### Density and estimated Vickers hardness in a set of crystals that contain phosphorus

This table covers density and estimated Vickers hardness for 11 crystals that contain phosphorus. The numbers come from calculations. They were run in tblite 0.8.0 with GFN1-xTB.

| crystal | density (g/cm³) | estimated Vickers hardness (GPa) |
|---|---|---|
| Al7AsP6 (Cm) | 2.485 | 5.5 |
| Al3AsP2 (I-4m2) | 2.808 | 5.3 |
| AlB5As2P4 (Cm) | 3.573 | 14.0 |
| AlGa2AsP2 (C222_1) | 3.759 | 5.2 |
| Ga2InP3 (P6_3mc) | 4.094 | 5.3 |
| Al2Ga2As3P (Fmm2) | 4.148 | 4.8 |
| Al3Ga3As5P (P3m1) | 4.263 | 4.5 |
| InP (zinc blende) | 4.540 | 3.9 |
| Ga4SbAsP2 (Cm) | 4.591 | 4.8 |
| Ga3As2P (I-4m2) | 4.598 | 4.8 |
| AlGa4InAs5P (Cm) | 4.855 | 4.2 |

AlB5As2P4 has the highest estimated Vickers hardness in the table, at 14.0 GPa. InP has the lowest, at 3.9 GPa. The estimated Vickers hardness tends to go against the density. Crystals whose density is higher mostly have an estimated Vickers hardness that is lower. Ga4SbAsP2 and Al3Ga3As5P break this trend. Ga4SbAsP2 has the higher density of the two, 4.591 g/cm³ against 4.263 g/cm³. Yet its estimated Vickers hardness is higher: 4.8 GPa against 4.5 GPa.